### Calculated mean nearest-neighbour distance and energy above the bulk of sheets that contain sulfur

Each of the 19 sheets that contain sulfur below appears with its mean nearest-neighbour distance and energy above the bulk, computed with PBE+D3(BJ) in the unnamed plane-wave code.

\begin{tabular}{lrrr}
\hline
crystal & form & mean nearest-neighbour distance (Å) & energy above the bulk (J/m²) \\
\hline
TaSeS & 3 layers & 2.50 & 0.563 \\
Hf2TeSe2S & 2 layers & 2.64 & 0.423 \\
TiPS3 & 3 layers & 2.15 & 0.439 \\
Hf3SnSe2S6 & 2 layers & 2.57 & 0.390 \\
TaVS5 & single layer & 2.23 & 0.281 \\
WTeS & 4 layers & 2.52 & 0.874 \\
Nb2TeS3 & single layer & 2.51 & 0.549 \\
ZrSeS & single layer & 2.60 & 0.416 \\
TiPdMoS6 & 2 layers & 2.38 & 0.613 \\
NbSeS & 3 layers & 2.51 & 0.571 \\
SiSeS & single layer & 2.37 & 0.369 \\
Cr2MoS6 & 2 layers & 2.28 & 0.585 \\
Pt4Se7S & 2 layers & 2.48 & 0.687 \\
GaIn3Se3S & 2 layers & 2.54 & 0.315 \\
TaS2 & 5 layers & 2.47 & 0.552 \\
Ta2PdSe3S3 & 2 layers & 2.45 & 0.554 \\
Hf4Se3S5 & single layer & 2.57 & 0.414 \\
NbSnS4 & single layer & 2.50 & 0.420 \\
W4SeS7 & single layer & 2.42 & 0.552 \\
\hline
\end{tabular}

For mean nearest-neighbour distance, the extremes are Hf2TeSe2S with 2.64 Å and TiPS3 with 2.15 Å. In this set of crystals, the energy above the bulk does not follow the mean nearest-neighbour distance in any clear way. With almost equal mean nearest-neighbour distance, 2.52 Å for WTeS and 2.51 Å for Nb2TeS3, the two differ clearly in energy above the bulk: 0.874 J/m² against 0.549 J/m².